### Films that contain platinum: calculated surface energy and mean nearest-neighbour distance

This table gives the surface energy and mean nearest-neighbour distance for 8 films that contain platinum. The values come from calculations with MEAM, done in LAMMPS.

```
crystal	crystal structure	film	surface energy (J/m²)	mean nearest-neighbour distance (Å)
Ni2Pt(010)	P2_1/m	6.7 Å	1.92	2.4580
TiPt8(001)	I4/mmm	7.9 Å	2.52	2.7252
Ni3Pt(111)	Cu3Au type	8.4 Å	1.61	2.5277
Ni3Pt2(100)	C2/m	11.2 Å	2.02	2.5508
Ni6Pt(100)	C2/m	10.0 Å	1.75	2.4914
VPt2(010)	Immm	9.6 Å	2.70	2.6789
FePt(11-20)	R-3m	8.1 Å	2.62	2.5788
V8Pt(101)	I4/mmm	11.4 Å	2.69	2.5394
```

The mean nearest-neighbour distance ranges from 2.4580 Å for Ni2Pt(010) to 2.7252 Å for TiPt8(001). Crystals with a higher surface energy mostly have a larger mean nearest-neighbour distance as well. There are exceptions. Compare Ni2Pt(010) with Ni3Pt(111). The surface energy is higher for Ni2Pt(010) (1.92 J/m²) than for Ni3Pt(111) (1.61 J/m²). Still, the mean nearest-neighbour distance of Ni2Pt(010) is smaller, at 2.4580 Å against 2.5277 Å.